Listed here are 11 crystals of space group R3m that contain carbon with their lattice parameter a and elastic constant C33, all calculated at the PBEsol level using VASP 6.6.1.

| crystal | a (Å) | C33 (GPa) |
|---|---|---|
| WMoC | 2.959 | 559.10 |
| VMoC | 2.931 | 446.00 |
| ZrHf2CN | 3.248 | 335.85 |
| VAlC2 | 3.251 | 279.08 |
| TiNbC | 3.093 | 273.01 |
| VInC2 | 3.404 | 248.08 |
| Al2CO | 3.232 | 233.14 |
| CuSeCN | 3.989 | 188.10 |
| Li2Mg2CO | 3.669 | 121.41 |
| Al2TeC | 3.626 | 119.51 |
| MgSnSeC | 3.847 | 87.29 |

Of these crystals, WMoC has the highest elastic constant C33, at 559.10 GPa, whilst MgSnSeC has the lowest elastic constant C33, at 87.29 GPa. In most cases a crystal with a larger lattice parameter a has a lower elastic constant C33. Compare ZrHf2CN and TiNbC: 3.248 Å against 3.093 Å for the lattice parameter a, but 335.85 GPa against 273.01 GPa for the elastic constant C33, so the elastic constant C33 of ZrHf2CN is higher despite its larger lattice parameter a.